We look at the effective hole mass and mean nearest-neighbour distance of 16 crystals of three elements. The numbers are calculated, not measured. The method is r2SCAN, and the program is VASP.

<table>
<tr><th>crystal</th><th>hole mass (mₑ)</th><th>mean nearest-neighbour distance (Å)</th></tr>
<tr><td>Al3GaO6 (Cm)</td><td>3.944</td><td>1.814</td></tr>
<tr><td>Zr3HfO8 (P1)</td><td>1.903</td><td>2.083</td></tr>
<tr><td>YSbO4 (I4_1/amd)</td><td>1.800</td><td>1.946</td></tr>
<tr><td>NbFeO4 (P2/c)</td><td>1.633</td><td>1.918</td></tr>
<tr><td>Zn2As2O7 (C2/m)</td><td>1.584</td><td>1.750</td></tr>
<tr><td>AlInO3 (P6_3/mmc)</td><td>1.484</td><td>1.937</td></tr>
<tr><td>LiBiO2 (R-3m)</td><td>1.204</td><td>2.364</td></tr>
<tr><td>Si7GeC8 (Pm)</td><td>0.651</td><td>1.887</td></tr>
<tr><td>Y3Al4N7 (C2/m)</td><td>0.618</td><td>2.058</td></tr>
<tr><td>Li3AgSe2 (R-3m)</td><td>0.600</td><td>2.525</td></tr>
<tr><td>Mg5Se4S (Immm)</td><td>0.599</td><td>2.680</td></tr>
<tr><td>Mg5ZnTe6 (P31m)</td><td>0.459</td><td>2.737</td></tr>
<tr><td>Be2TeSe (I-42d)</td><td>0.424</td><td>2.305</td></tr>
<tr><td>CsBe4P3 (P4/mmm)</td><td>0.332</td><td>2.364</td></tr>
<tr><td>Al2Ga3As5 (R3m)</td><td>0.181</td><td>2.455</td></tr>
<tr><td>AlGa3Sb4 (Pmm2)</td><td>0.120</td><td>2.659</td></tr>
</table>

Crystals with a larger effective hole mass mostly have a smaller mean nearest-neighbour distance. This is a tendency, not a strict rule. Zr3HfO8 and Si7GeC8 do not fit the tendency. Zr3HfO8 has a larger effective hole mass (1.903 mₑ, against 0.651 mₑ for Si7GeC8). Its mean nearest-neighbour distance is larger all the same (2.083 Å, against 1.887 Å). The mean nearest-neighbour distance is largest for Mg5ZnTe6 (2.737 Å). It is smallest for Zn2As2O7 (1.750 Å).